## Crystals of space group P4mm: computed density of states near the Fermi level and volume per atom

For 9 crystals of space group P4mm, the density of states near the Fermi level and volume per atom were computed with rev-vdW-DF2 in VASP. The table shows them.

```json
[
  {"crystal": "CdCuPb2O4", "DOS within 0.2 eV of the Fermi level (states/eV per atom)": 0.3, "volume per atom (Å³)": 16.2},
  {"crystal": "Mg2ZnCdO4", "DOS within 0.2 eV of the Fermi level (states/eV per atom)": 0.0, "volume per atom (Å³)": 11.9},
  {"crystal": "CoBiS3", "DOS within 0.2 eV of the Fermi level (states/eV per atom)": 0.7, "volume per atom (Å³)": 19.8},
  {"crystal": "TaAlRhRu", "DOS within 0.2 eV of the Fermi level (states/eV per atom)": 0.6, "volume per atom (Å³)": 14.6},
  {"crystal": "Fe2AsI", "DOS within 0.2 eV of the Fermi level (states/eV per atom)": 0.6, "volume per atom (Å³)": 19.7},
  {"crystal": "Ni2Pt2SiGe", "DOS within 0.2 eV of the Fermi level (states/eV per atom)": 0.1, "volume per atom (Å³)": 13.3},
  {"crystal": "MgCdCu2O4", "DOS within 0.2 eV of the Fermi level (states/eV per atom)": 0.3, "volume per atom (Å³)": 13.3},
  {"crystal": "Au2Rh2CS", "DOS within 0.2 eV of the Fermi level (states/eV per atom)": 0.4, "volume per atom (Å³)": 15.9},
  {"crystal": "Cu2ZnSnSe4", "DOS within 0.2 eV of the Fermi level (states/eV per atom)": 0.5, "volume per atom (Å³)": 23.4}
]
```

The volume per atom ranges from 11.9 Å³ for Mg2ZnCdO4 to 23.4 Å³ for Cu2ZnSnSe4. In most cases, the crystal with the higher density of states near the Fermi level also has the larger volume per atom. Compare TaAlRhRu with CdCuPb2O4: density of states near the Fermi level 0.6 states/eV per atom against 0.3 states/eV per atom, volume per atom 14.6 Å³ against 16.2 Å³. The density of states near the Fermi level of TaAlRhRu is higher, and still its volume per atom is smaller. The mean volume per atom is 13.8 Å³ for the 3 crystals that contain cadmium and 17.8 Å³ for the remainder. The calculations do not establish that all of these crystals can be made. A few of them exist only on paper.